**Crystals that contain arsenic: density, maximum zone-centre phonon frequency without LO shift and formation energy**

The table lists the density, maximum zone-centre phonon frequency without LO shift and formation energy of 8 crystals that contain arsenic, calculated with PBEsol in VASP 6.6.1.

<table>
<tr><th>crystal</th><th>density (g/cm³)</th><th>max. phonon at Γ, no LO shift (cm⁻¹)</th><th>formation energy (eV/atom)</th></tr>
<tr><td>Ca2AsH3O6 (P-62m)</td><td>3.290</td><td>3717</td><td>-1.6890</td></tr>
<tr><td>Al5As4P (Imm2)</td><td>3.451</td><td>420</td><td>-0.4594</td></tr>
<tr><td>Nb3AsP2 (C2)</td><td>7.161</td><td>404</td><td>-0.9795</td></tr>
<tr><td>Al3InAs4 (I-42m)</td><td>4.269</td><td>366</td><td>-0.3727</td></tr>
<tr><td>Ga5As3P2 (Cm)</td><td>4.887</td><td>362</td><td>-0.3456</td></tr>
<tr><td>AlGa2InAs4 (P-42m)</td><td>5.012</td><td>348</td><td>-0.2989</td></tr>
<tr><td>LuGaAsP (Pmm2)</td><td>5.710</td><td>313</td><td>-0.5075</td></tr>
<tr><td>AsTe (rock salt)</td><td>6.720</td><td>152</td><td>0.0704</td></tr>
</table>

Of all the crystals listed, Ca2AsH3O6 has the highest maximum zone-centre phonon frequency without LO shift (3717 cm⁻¹) and AsTe the lowest (152 cm⁻¹). On the whole, the maximum zone-centre phonon frequency without LO shift is lower where the formation energy is higher. The tendency does not hold for Al3InAs4 and LuGaAsP: Al3InAs4 has the higher formation energy, -0.3727 eV/atom against -0.5075 eV/atom, but a higher maximum zone-centre phonon frequency without LO shift, 366 cm⁻¹ against 313 cm⁻¹.